### Calculated maximum zone-centre phonon frequency without LO shift, elastic constant C12, elastic constant C33 and Poisson's ratio of crystals of space group R-3m

This memo reports the maximum zone-centre phonon frequency without LO shift, elastic constant C12, elastic constant C33 and Poisson's ratio of 12 crystals of space group R-3m. All values were calculated with MACE-MPA-0 using MACE.

| crystal | max. phonon at Γ, no LO shift (cm⁻¹) | C12 (GPa) | C33 (GPa) | Poisson's ratio |
|---|---|---|---|---|
| Al2Fe3Mo3 | 303 | 144.95 | 330 | 0.38 |
| Lu2BiAs | 170 | 35.61 | 108 | 0.26 |
| CaZrP2 | 313 | 34.30 | 133 | 0.21 |
| AlInBi2 | 174 | 28.37 | 46 | 0.37 |
| TiTaSi2 | 358 | 48.93 | 186 | 0.25 |
| Zr3Hf2Se10 | 225 | 54.59 | 110 | 0.28 |
| Cd3BiO8 | 484 | 11.81 | 88 | 0.26 |
| Hf4WSi5 | 325 | 71.45 | 155 | 0.33 |
| Li3NbGa3O8 | 599 | 90.13 | 147 | 0.30 |
| MgMn2GaNi4 | 325 | 100.98 | 270 | 0.36 |
| VCdN2 | 482 | 113.67 | 266 | 0.38 |
| MgZr4O8 | 523 | 92.93 | 149 | 0.32 |

In general, crystals with a higher elastic constant C12 also have a higher Poisson's ratio, although the relation is not strict. This does not hold for Zr3Hf2Se10 and AlInBi2. The elastic constant C12 is 54.59 GPa for Zr3Hf2Se10 and 28.37 GPa for AlInBi2, whereas the Poisson's ratio is 0.28 for Zr3Hf2Se10 and 0.37 for AlInBi2, so that the Poisson's ratio of Zr3Hf2Se10 is lower. The comparison of CaZrP2 with Cd3BiO8 also runs counter to the tendency, since CaZrP2 has a higher elastic constant C12 than Cd3BiO8, 34.30 GPa against 11.81 GPa, but its Poisson's ratio of 0.21 is lower than the 0.26 found for Cd3BiO8. The 3 crystals that contain zirconium have a mean Poisson's ratio of 0.27, compared with 0.32 for the remaining crystals.